Calculated electron affinity, mean nearest-neighbour distance, ionisation energy and band gap for films with (010) faces

For 9 films with (010) faces I calculated the electron affinity, mean nearest-neighbour distance, ionisation energy and band gap with r2SCAN, using the unnamed plane-wave code. The results are in the table below.

| crystal | crystal structure | film | electron affinity (eV) | mean nearest-neighbour distance (Å) | ionisation energy (eV) | band gap (eV) |
|---|---|---|---|---|---|---|
| ScTaO4(010) | P2/c | 5.7 Å | 2.95 | 1.91 | 7.55 | 4.591 |
| Mg2Cd3Te3Se2(010) | Cm | 4.5 Å | 3.20 | 2.60 | 6.01 | 2.802 |
| Lu2Se3(010) | Immm | 5.5 Å | 3.68 | 2.70 | 5.99 | 2.305 |
| MgZn3O4(010) | Cm | 6.5 Å | 3.73 | 1.90 | 6.00 | 2.262 |
| SrSnS3(010) | Pnma | 3.9 Å | 3.77 | 2.49 | 6.79 | 3.019 |
| In5Sb2AsP2(010) | Cm | 8.7 Å | 3.81 | 2.61 | 5.09 | 1.278 |
| Al2GaAsP2(010) | Imm2 | 9.8 Å | 4.46 | 2.36 | 5.65 | 1.195 |
| ZrGeO4(010) | Cmmm | 16.7 Å | 5.87 | 1.93 | 7.44 | 1.567 |
| PbO2(010) | Pbcn | 8.9 Å | 7.03 | 2.11 | 7.61 | 0.576 |

Of all entries, PbO2(010) has the largest electron affinity, at 7.03 eV, and ScTaO4(010) has the smallest, at 2.95 eV. I see a general tendency for a larger band gap to go with a smaller electron affinity. One case against the trend: for SrSnS3(010) the band gap is 3.019 eV and the electron affinity is 3.77 eV, for Lu2Se3(010) the band gap is 2.305 eV and the electron affinity is 3.68 eV. The larger band gap here comes with the larger electron affinity.